We calculated the density of states near the Fermi level and defect formation energy of 15 point defects in crystals that contain tungsten using rev-vdW-DF2 as implemented in CP2K, and the results are collected in the following table.

| crystal | crystal structure | defect | DOS within 0.4 eV of the Fermi level (states/eV per atom) | defect formation energy (eV) |
|---|---|---|---|---|
| Ta2ReWS8 | Pmm2 | S vacancy (next to 2 Ta and 1 W), cell of 23 atoms | 0.19 | 3.34 |
| TaWTe4 | P-6m2 | Te interstitial, cell of 25 atoms | 0.27 | 3.04 |
| HfWSe2S2 | P3m1 | Se vacancy (next to 3 W), cell of 23 atoms | 0.27 | 3.73 |
| TaWS4 | P-6m2 | Ta vacancy, cell of 23 atoms | 0.28 | 5.42 |
| NbW3Se7S | P3m1 | W-on-Se antisite (site 7 of 7), cell of 36 atoms | 0.28 | 4.84 |
| W4Si5Ge3 | Amm2 | Si-on-W antisite (next to 2 Ge and 8 Si), cell of 24 atoms | 0.29 | 4.20 |
| TaWSe2S2 | P-6m2 | W-on-Ta antisite, cell of 24 atoms | 0.30 | 0.68 |
| NbWTe4 | P-6m2 | H interstitial, cell of 25 atoms | 0.33 | -0.86 |
| NbW2MoSe8 | Pmm2 | Se vacancy (next to 2 Mo and 1 W), cell of 23 atoms | 0.35 | 3.17 |
| Nb2W2Te3Se5 | P3m1 | Te-on-Nb antisite (next to 3 Se and 3 Te), cell of 36 atoms | 0.36 | 3.52 |
| NbWS4 | Pmma | W vacancy, cell of 23 atoms | 0.38 | 4.87 |
| NbW2MoS8 | Pmm2 | S-on-W antisite (site 1 of 2), cell of 24 atoms | 0.42 | 5.46 |
| NbWSe4 | P-6m2 | Se vacancy (next to 3 W), cell of 23 atoms | 0.48 | 3.43 |
| ZrW2 | cubic Laves | W-on-Zr antisite, cell of 24 atoms | 0.49 | 1.32 |
| NbWTe3S | P3m1 | W vacancy, cell of 23 atoms | 0.80 | 2.75 |

Within this table, the defect formation energy and the density of states near the Fermi level show no clear relation to each other. Among the crystals in the table, the S-on-W antisite in NbW2MoS8 has the highest defect formation energy (5.46 eV), whereas the H interstitial in NbWTe4 has the lowest (-0.86 eV).